The table below lists the lattice parameter a, band gap and net spin moment per atom of 10 crystals of space group Fm-3m that contain chlorine, all calculated with PBE in VASP 6.6.1.

| crystal | a (Å) | band gap (eV) | net moment per atom (μB) |
|---|---|---|---|
| Li6MnCl8 | 10.3600 | 2.28 | 0.33 |
| Na6MnCl8 | 11.3220 | 2.55 | 0.33 |
| Li6CuCl8 | 10.2735 | 0.00 | 0.07 |
| Li6FeCl8 | 10.3132 | 0.00 | 0.27 |
| Cs2ReCl6 | 10.6032 | 1.21 | 0.33 |
| Li6CoCl8 | 10.2818 | 0.00 | 0.20 |
| Li6NiCl8 | 10.2638 | 1.33 | 0.13 |
| Rb2MoCl6 | 10.2402 | 0.00 | 0.22 |
| Cs2MoCl6 | 10.5797 | 0.00 | 0.22 |
| K6MnCl8 | 12.5482 | 2.73 | 0.33 |

Series: Li6MnCl8 2.28 eV, Na6MnCl8 2.55 eV, K6MnCl8 2.73 eV. Down the group, the band gap rose at each step. The table showed a tendency for the net spin moment per atom to be larger in crystals whose band gap was larger. One case ran the other way: Li6NiCl8, with the larger band gap (1.33 eV against 0.00 eV for Li6FeCl8), had a net spin moment per atom of 0.13 μB, smaller than the 0.27 μB of Li6FeCl8. Mean band gap: 2.52 eV for the 3 crystals that contain manganese, 0.36 eV for the others.

With PBE, calculated band gaps usually came out smaller than measured values.